Volume per atom, density and effective hole mass for crystals of space group P3m1

Calculated values of volume per atom, density and effective hole mass for 6 crystals of space group P3m1 follow. Method: rVV10. Program: the unnamed code. Unlike the other columns, the mean atomic mass comes from the formula alone.

| crystal | volume per atom (Å³) | density (g/cm³) | hole mass (mₑ) | mean atomic mass (u) |
|---|---|---|---|---|
| ScGe2SbTe5 | 30.5 | 5.74 | 0.16 | 105.6 |
| TiSn3Se3S5 | 23.9 | 4.64 | 0.21 | 66.8 |
| WMo3Te7Se | 25.9 | 7.72 | 1.26 | 120.3 |
| ScGeSnSbSe2S3 | 24.4 | 4.63 | 0.45 | 68.0 |
| W2MoTe6 | 26.7 | 8.48 | 1.39 | 136.6 |
| W2SeS3 | 19.3 | 7.80 | 0.74 | 90.5 |

Crystals with a larger volume per atom mostly have a higher mean atomic mass. Against this, ScGe2SbTe5 has a larger volume per atom than WMo3Te7Se (30.5 Å³ against 25.9 Å³) but a lower mean atomic mass (105.6 u against 120.3 u). Crystals that contain sulfur (3 in the table) average 22.5 Å³ in volume per atom, the remaining ones 27.7 Å³.